**Results for crystals with the Heusler structure: lattice parameter a and density**

We calculated the lattice parameter a and density of 10 crystals with the Heusler structure with PET-OMAD-S, using UPET. The values are collected below. Only the mean atomic mass is not a calculated value. It is derived from the formula.

```
crystal   a (Å)  mean atomic mass (u)  density (g/cm³)
BeAlNi2  5.4897                    38            6.158
ScGaNi2  5.9599                    58            7.281
LiIn2Rh  6.4237                    85            8.507
YCdAg2   6.8624                   104            8.572
TiFe2Sn  5.9598                    70            8.731
ZrZnAg2  6.5009                    93            9.002
LuInAg2  6.8218                   126           10.577
LuZrRu2  6.5052                   117           11.300
TiHgPd2  6.3453                   115           11.993
GaCu2Ir  5.8826                    97           12.693
```

The lattice parameter a mostly follows the mean atomic mass. A crystal whose mean atomic mass is higher usually also has a larger lattice parameter a. LuZrRu2 and YCdAg2 break the pattern. LuZrRu2 has the higher mean atomic mass, 117 u to 104 u, but its lattice parameter a is smaller, 6.5052 Å to 6.8624 Å. TiHgPd2 and ZrZnAg2 also go against the trend: TiHgPd2 has the higher mean atomic mass (115 u against 93 u), yet its lattice parameter a is smaller than that of ZrZnAg2 (6.3453 Å against 6.5009 Å).